## Crystals with the half-Heusler structure: Fermi velocities

We calculated the Fermi velocities of 7 crystals with the half-Heusler structure. The method was HSE06. The calculations ran in the unnamed code. The atomic positions and cells had already been relaxed with r2SCAN. The column with the mean atomic mass needs no calculation. The formula determines it.

```
crystal  mean Fermi velocity (×10⁵ m/s)  mean atomic mass (u)
NiSnSb                             7.88                 99.72
MgNiSb                             8.61                 68.25
InNiSb                             8.91                 98.42
ZnNiSb                            10.78                 81.94
MgAgSn                            11.44                 83.63
MgAuSn                            11.61                113.33
MgCuSn                            11.72                 68.85
```

The mean atomic mass does not tell us much about the Fermi velocity here. The Fermi velocity has no steady trend in the series MgCuSn 11.72 ×10⁵ m/s, MgAgSn 11.44 ×10⁵ m/s, MgAuSn 11.61 ×10⁵ m/s. Here one element is replaced by heavier members of its group. The mean atomic mass of MgNiSb is 68.25 u, close to the 68.85 u of MgCuSn. Yet the Fermi velocity of MgNiSb is 8.61 ×10⁵ m/s, while that of MgCuSn is 11.72 ×10⁵ m/s. No crystal in the table has a Fermi velocity above that of MgCuSn, which is 11.72 ×10⁵ m/s. No crystal has one below that of NiSnSb, which is 7.88 ×10⁵ m/s.